What follows are calculated density, volume per atom, refractive index and Debye temperature for 18 crystals of three elements. I did the calculations in VASP 6.6.1 at the PBEsol level.

```
crystal,density (g/cm³),volume per atom (Å³),long-wavelength refractive index,elastic Debye temperature (K)
LiInTe2 (I-42d),4.826,32.43,2.7,153
KICl2 (R-3m),3.135,31.37,1.9,113
Cs3RbH4 (Pm-3m),3.408,29.74,1.8,160
K4Br3Cl (Im-3m),3.038,29.48,1.7,196
K4H3Cl (Pm-3m),1.579,25.62,1.6,289
Al4AsP3 (Pm),2.720,21.05,3.0,475
Ga4AsP3 (P-4m2),4.481,20.70,3.4,404
Ca2BrN (R-3m),3.636,19.87,2.3,400
YClO (P4/nmm),4.750,16.35,2.1,376
K2AlF5 (P4/mmm),2.576,16.13,1.4,325
GaPO4 (I-4),3.025,15.07,1.6,329
Hf5GeN8 (Pm),8.510,15.01,2.6,311
Be4SeS3 (P-43m),2.956,14.83,2.4,617
BaZrO3 (I4/mcm),6.246,14.70,2.2,479
ScTaO4 (I-4m2),6.117,13.12,2.2,428
MgSnO3 (cubic perovskite),4.997,12.70,2.1,548
LuGaO3 (R3c),8.759,11.10,2.1,426
AlB3N4 (P-43m),3.442,6.96,2.2,1444
```

Of all the crystals here, AlB3N4 has the highest Debye temperature, 1444 K, and KICl2 the lowest Debye temperature, 113 K. As far as I can see, volume per atom tends to drop as Debye temperature rises in this set. I'd point out Al4AsP3 and Hf5GeN8 as a counterexample. Al4AsP3 has a Debye temperature of 475 K and Hf5GeN8 one of 311 K, while their volumes per atom are 21.05 Å³ and 15.01 Å³, so the volume per atom of Al4AsP3 is larger. I averaged the Debye temperature separately: 748 K for the 3 crystals that contain aluminium, and 349 K for the rest.